I used UPET with PET-OMat-S to calculate the minimum optical phonon frequency, maximum zone-centre phonon frequency without LO shift and mean nearest-neighbour distance of 8 crystals that contain arsenic, and the table lists the results.

| crystal | structure | min. optical phonon at Γ (cm⁻¹) | max. phonon at Γ, no LO shift (cm⁻¹) | mean nearest-neighbour distance (Å) |
|---|---|---|---|---|
| Co2PbAs2H2O10 | C2/m | 41 | 3399 | 1.623 |
| AlGa5As5N | Pm | 50 | 483 | 2.310 |
| Al4As3P | P3m1 | 60 | 423 | 2.443 |
| Al2InAsP2 | I-4m2 | 79 | 412 | 2.443 |
| Cu3AsS4 | P-43m | 78 | 310 | 2.286 |
| Fe2AsBr | R-3m | -71 | 287 | 2.508 |
| MgPtAs2 | R3m | 26 | 281 | 2.455 |
| MgHfAs2 | I-42d | 64 | 241 | 2.612 |

Crystals with a higher maximum zone-centre phonon frequency without LO shift mostly have a smaller mean nearest-neighbour distance. The tendency does not hold for Al4As3P and Cu3AsS4. The maximum zone-centre phonon frequency without LO shift is 423 cm⁻¹ for Al4As3P and 310 cm⁻¹ for Cu3AsS4, so it is higher for Al4As3P, whereas the mean nearest-neighbour distance of Al4As3P (2.443 Å) is larger than that of Cu3AsS4 (2.286 Å). At 2.612 Å, the mean nearest-neighbour distance of MgHfAs2 is the largest in the set. The smallest mean nearest-neighbour distance belongs to Co2PbAs2H2O10, with 1.623 Å. Where the table gives a phonon frequency with a minus sign, the frequency is in fact imaginary. Such a mode means that the crystal is not stable in the form I computed.